Here we consider 6 crystals of space group P3_221 and report their maximum zone-centre phonon frequency without LO shift and lattice parameter a, which were calculated at the PET-OMAD-S level with UPET.

```
crystal  max. phonon at Γ, no LO shift (cm⁻¹)  a (Å)
SiO2                                  1124.93   4.96
TiO2                                   966.92   5.70
SiS2                                   536.77   5.68
Se                                     198.18   4.02
HgTe                                   168.71   4.51
Te                                     133.06   4.34
```

At one end of the range stands TiO2, with a lattice parameter a of 5.70 Å, and at the other Se, with 4.02 Å. Crystals with a larger lattice parameter a tend to have a higher maximum zone-centre phonon frequency without LO shift as well. Among the departures from this tendency is TiO2. Its lattice parameter a of 5.70 Å exceeds the 4.96 Å of SiO2, whereas its maximum zone-centre phonon frequency without LO shift (966.92 cm⁻¹) is lower than the 1124.93 cm⁻¹ found for SiO2. Although the lattice parameter a of TiO2 (5.70 Å) is close to that of SiS2 (5.68 Å), the maximum zone-centre phonon frequency without LO shift is quite different: 966.92 cm⁻¹ for TiO2 against 536.77 cm⁻¹ for SiS2.